Calculated minimum optical phonon frequency and density of crystals that contain gallium

The table below lists the minimum optical phonon frequency and density of 16 crystals that contain gallium, calculated with MACE-MPA-0+D3(BJ) in MACE 0.3.16.

```
crystal              min. optical phonon at Γ (cm⁻¹)  density (g/cm³)
Ga5InTe5Se (Cm)                                 35.0             5.56
GaBP2 (P3m1)                                   121.7             3.90
GaIn3P4 (P-4m2)                                 61.9             4.56
Ga3TeSe2 (Cm)                                   49.1             5.26
AlGaSe3 (R32)                                   53.5             5.34
Al2GaInO6 (P-3m1)                               96.1             5.37
GaInTeSe (P-3m1)                                16.4             5.48
YScGaN3 (Imm2)                                -157.8             5.77
Y3GaO6 (R3)                                    143.9             5.40
Y2AlGaIn2N6 (Pm)                                62.3             6.82
GaBN2 (Pmm2)                                   -56.7             3.73
GaTlTeSe (R3m)                                  36.7             6.67
YGaN2 (I4_1/amd)                              -236.2             6.29
GdAl2GaO6 (R3)                                 116.8             6.17
Mg2Ga2Te2S3 (P-3m1)                             28.4             4.19
GaIn3Sb4 (P-43m)                                39.0             5.64
```

The highest density in the table belongs to Y2AlGaIn2N6, at 6.82 g/cm³, while the lowest is that of GaBN2, at 3.73 g/cm³. For the crystals considered here, the density and the minimum optical phonon frequency vary largely independently of each other. With values of 6.29 g/cm³ and 6.17 g/cm³, YGaN2 and GdAl2GaO6 are nearly alike in density, whereas their minimum optical phonon frequency of -236.2 cm⁻¹ and 116.8 cm⁻¹ sets them clearly apart. Among the 4 crystals that contain yttrium, the density averages 6.07 g/cm³, whereas the remaining crystals average 5.16 g/cm³. The table lists the computed phonon frequencies. A negative value corresponds to an imaginary frequency, and from this it follows that the structure is not stable in this arrangement.